## Calculated elastic constant C33 and elastic constant C11 of crystals of space group R-3m

This page gathers elastic constant C33 and elastic constant C11 for 9 crystals of space group R-3m. None of these numbers are measured. They come from PET-MAD-S 1.6 calculations run in UPET.

```
crystal    C33 (GPa)  C11 (GPa)
Bi4TeSe3        40.7       80.0
Pb6As3P         41.5       45.4
Li2HCl          64.9       64.6
MgAg4Sb2        69.9       97.6
MgSn3C4N8      175.9       85.6
AuPt           221.3      267.5
ZrCdN2         281.4      375.8
Y2In5N7        329.1      325.8
SiC            497.1      434.1
```

On the whole, a higher elastic constant C11 goes with a higher elastic constant C33 in this table. Expect some exceptions. The tendency does not hold for Bi4TeSe3 and Pb6As3P. The elastic constant C11 of Bi4TeSe3 is 80.0 GPa and that of Pb6As3P is 45.4 GPa, but the elastic constant C33 of Bi4TeSe3 (40.7 GPa) is lower than that of Pb6As3P (41.5 GPa). SiC comes out on top in elastic constant C11, at 434.1 GPa, while Pb6As3P sits at the bottom with 45.4 GPa.